Crystals of space group P1: effective electron masses

We consider 7 crystals of space group P1. Their effective electron masses, given in the table, are results of LDA calculations carried out in GPAW 26.7.0. It should be mentioned that the crystal structures had been relaxed with PBE before these values were calculated. It should be kept in mind that the mean atomic mass follows from the formula alone and is not a computed result.

| crystal | mean atomic mass (u) | electron mass (mₑ) |
|---|---|---|
| Ga4Te5S | 95 | 0.13 |
| Ga2TeS2 | 66 | 0.20 |
| Al4Sb2AsP | 57 | 0.15 |
| TaNbAl2N4O2 | 42 | 3.04 |
| ZrHfTi6O16 | 34 | 0.71 |
| Si2GeSnO8 | 31 | 0.65 |
| TiSi2GeN4O2 | 26 | 1.92 |

The effective electron mass ranges from 0.13 mₑ for Ga4Te5S to 3.04 mₑ for TaNbAl2N4O2. A general tendency may be observed here: the larger the effective electron mass, the lower, as a rule, the mean atomic mass. One exception is TaNbAl2N4O2. Its effective electron mass of 3.04 mₑ exceeds the 0.65 mₑ of Si2GeSnO8, while its mean atomic mass, at 42 u, is higher than that of Si2GeSnO8, at 31 u. Averaged over the 4 crystals that contain oxygen, the effective electron mass is 1.58 mₑ. For the remaining crystals the mean is 0.16 mₑ.